### Comparison of films that contain boron by density of states near the Fermi level and mean nearest-neighbour distance

The 13 films that contain boron in the table were treated with PBEsol in GPAW, and their density of states near the Fermi level and mean nearest-neighbour distance are given as calculated.

\begin{tabular}{lrrrr}
\hline
crystal & crystal structure & film & DOS within 0.2 eV of the Fermi level (states/eV per atom) & mean nearest-neighbour distance (Å) \\
\hline
CuRuBC(010) & Amm2 & 7.0 Å & 0.73 & 1.8428 \\
MoB2(11-20) & P6/mmm & 10.6 Å & 0.51 & 1.9389 \\
Zr3Ti2B10(11-20) & – & 8 Å, Ti at the surface & 0.46 & 1.9749 \\
ScBC(11-20) & – & 7 Å, Sc at the surface & 0.44 & 1.8862 \\
Co2MoB4(001) & Immm & 18.5 Å & 0.35 & 1.9253 \\
NbB2(11-20) & – & 9 Å, Nb at the surface & 0.31 & 1.9743 \\
Ta2NbB6(11-20) & – & 9 Å, Nb at the surface & 0.30 & 1.9718 \\
LaB6(110) & Pm-3m & 8.8 Å & 0.30 & 1.8615 \\
BeAlB(110) & half-Heusler & 5.2 Å & 0.26 & 2.0968 \\
MoB4(110) & Immm & 10.1 Å & 0.24 & 1.8299 \\
TaB2(11-20) & P6/mmm & 7.7 Å & 0.24 & 1.9752 \\
HfNb2B6(11-20) & – & 9 Å, Hf at the surface & 0.14 & 1.9769 \\
AlB2(10-11) & P6/mmm & 10.2 Å & 0.10 & 1.8975 \\
\hline
\end{tabular}

The density of states near the Fermi level ranges from 0.10 states/eV per atom for AlB2(10-11) to 0.73 states/eV per atom for CuRuBC(010). No consistent trend links the mean nearest-neighbour distance to the density of states near the Fermi level here.